Density of states near the Fermi level, Fermi velocity, density and lattice parameter a for a set of crystals with the Heusler structure

The table below lists 12 crystals with the Heusler structure with their density of states near the Fermi level, Fermi velocity, density and lattice parameter a, all calculated with BEEF-vdW in VASP.

```
crystal  DOS within 0.2 eV of the Fermi level (states/eV per atom)  mean Fermi velocity (×10⁵ m/s)  density (g/cm³)  a (Å)
TaInRu2                                                      0.159                           2.625           12.675  6.390
GaFeCo2                                                      0.284                           6.023            8.580  5.733
CuPd2Sn                                                      0.406                           8.755           10.098  6.382
InCuPd2                                                      0.416                           8.005           10.024  6.376
AlCuPd2                                                      0.423                           7.420            8.838  6.109
InFeCo2                                                      0.437                           4.692            8.863  6.002
CuPd2Ge                                                      0.514                           6.579            9.876  6.169
V2CrFe                                                       0.537                           2.650            7.247  5.771
ZnFeCo2                                                      0.813                           2.608            8.457  5.726
TiTaRu2                                                      1.006                           3.132           11.615  6.270
FeCo2Pb                                                      1.035                           2.100           10.872  6.151
TaCuRu2                                                      1.327                           2.787           12.677  6.162
```

The density is highest for TaCuRu2 (12.677 g/cm³) and lowest for V2CrFe (7.247 g/cm³). On the whole, the lattice parameter a goes up with the density: where the density is higher, the lattice parameter a is mostly larger too. One exception is TaCuRu2 compared with CuPd2Sn: TaCuRu2 has the higher density of the two (12.677 g/cm³ against 10.098 g/cm³), yet its lattice parameter a is smaller (6.162 Å against 6.382 Å). On average, the density is 12.322 g/cm³ for the 3 crystals that contain tantalum and 9.206 g/cm³ for all others.